This update covers 10 palladium-doped crystals, with the distance to the site's neighbours and change in volume per atom of each calculated with PBEsol in Quantum ESPRESSO.

| crystal | crystal structure | defect | mean distance to neighbours (Å) | change in volume (%) |
|---|---|---|---|---|
| Al2RhRu | P4/mmm | Pd-doped, cell of 32 atoms | 2.61 | 0.287 |
| LiNbO3 | R3c | Pd-doped, cell of 40 atoms | 1.99 | -0.963 |
| InAs | zinc blende | Pd-doped, cell of 32 atoms | 2.43 | -1.406 |
| HfTiO4 | P2_1/m | Pd-doped, cell of 24 atoms | 1.96 | 1.133 |
| MgO | rock salt | Pd-doped, cell of 54 atoms | 2.21 | 1.043 |
| Al2CoRu | R-3m | Pd-doped, cell of 32 atoms | 2.72 | 1.196 |
| SrTiO3 | cubic perovskite | Pd-doped, cell of 40 atoms | 1.97 | 0.123 |
| AlNi | CsCl type | Pd-doped, cell of 32 atoms | 2.58 | 0.543 |
| Ag5Au | P-3m1 | Pd-doped, cell of 24 atoms | 2.85 | -0.578 |
| Ti2GaCuO6 | R3 | Pd-doped, cell of 40 atoms | 2.18 | 1.366 |

Put side by side, the change in volume per atom and distance to the site's neighbours values show no clear pattern. None of the other crystals reaches the change in volume per atom of Pd-doped Ti2GaCuO6, which is 1.366 %, and none goes below that of Pd-doped InAs, which is -1.406 %. For the 3 crystals that contain titanium, the change in volume per atom comes to 0.874 % on average, against 0.017 % for the remaining ones.